### Maximum atomic spin moment and Fermi velocity of crystals with the rock-salt structure

Below are 7 crystals with the rock-salt structure with their maximum atomic spin moment and Fermi velocity. The values come from calculations with PBE, run in FLEUR MaX-R8.1. The structures come from an earlier relaxation with PBEsol. The column for mean atomic mass follows directly from each formula.

```
crystal	mean atomic mass (u)	max. spin moment of an atom (μB)	mean Fermi velocity (×10⁵ m/s)
TmSb	145	1.441	0.676
CeP	86	0.387	1.388
HoN	89	3.876	0.321
HoP	98	3.787	0.297
HoSb	143	3.665	0.322
HoAs	120	3.738	0.307
HoBi	187	3.602	0.339
```

The largest value of the maximum atomic spin moment is 3.876 μB, for HoN. The smallest is 0.387 μB, for CeP. Crystals with a larger maximum atomic spin moment mostly have a lower Fermi velocity. Compare HoN and HoP. HoN has a larger maximum atomic spin moment, 3.876 μB against 3.787 μB. Yet its Fermi velocity is higher, 0.321 ×10⁵ m/s against 0.297 ×10⁵ m/s.